Films with (110) faces that contain indium, calculated work function and surface energy

Below are work function and surface energy of 11 films with (110) faces that contain indium. All values were calculated with PBE in Quantum ESPRESSO.

| crystal | crystal structure | film | work function (eV) | surface energy (J/m²) |
|---|---|---|---|---|
| In3Sn2(110) | C2/m | 4.6 Å | 4.217 | 0.392 |
| GaInPt(110) | half-Heusler | 8.8 Å | 4.289 | 0.784 |
| Li3In(110) | Fm-3m | 7.0 Å | 3.446 | 0.633 |
| InNi2Sn(110) | Heusler | 9.0 Å | 4.411 | 0.588 |
| InBi(110) | zinc blende | 19.4 Å | 4.136 | 0.260 |
| InSn(110) | P4/mmm | 11.7 Å | 3.995 | 0.405 |
| In2Ni3Bi2(110) | C2/m | 7.9 Å | 4.118 | 0.796 |
| InAuPdPt(110) | Pmm2 | 7.1 Å | 4.814 | 0.869 |
| In3AsP2(110) | P4mm | 11.3 Å | 4.237 | 0.292 |
| In(110) | fcc | 11.8 Å | 3.864 | 0.398 |
| GaInSe2(110) | P4/mmm | 11.5 Å | 4.563 | 0.158 |

The work function is largest for InAuPdPt(110), at 4.814 eV, and smallest for Li3In(110), at 3.446 eV. Sorting by the surface energy leaves the work function without a clear pattern.